**A look at volume per atom and formation energy in crystals that contain chromium**

What follows are the calculated volume per atom and formation energy of 6 crystals that contain chromium. The method was BEEF-vdW, and the program was VASP.

\begin{tabular}{lrr}
\hline
crystal & volume per atom (Å³) & formation energy (eV/atom) \\
\hline
Ti3CrN4 (Pm-3m) & 9.465 & -1.35 \\
Ta3Cr5 (P4/mmm) & 14.114 & 0.01 \\
CrNi4 (I4/m) & 11.003 & 0.01 \\
TiCr3N4 (Pm-3m) & 9.218 & -0.70 \\
V3Cr5 (P4/mmm) & 12.172 & -0.07 \\
Cr5Mo3 (P4/mmm) & 13.269 & 0.09 \\
\hline
\end{tabular}

There is a clear tendency here. The volume per atom is usually larger when the formation energy is higher. CrNi4 and V3Cr5 break the pattern. The formation energy of CrNi4, 0.01 eV/atom, is higher than the -0.07 eV/atom of V3Cr5. Even so, its volume per atom is smaller: 11.003 Å³ against 12.172 Å³. The volume per atom spans a range from 9.218 Å³ for TiCr3N4 to 14.114 Å³ for Ta3Cr5.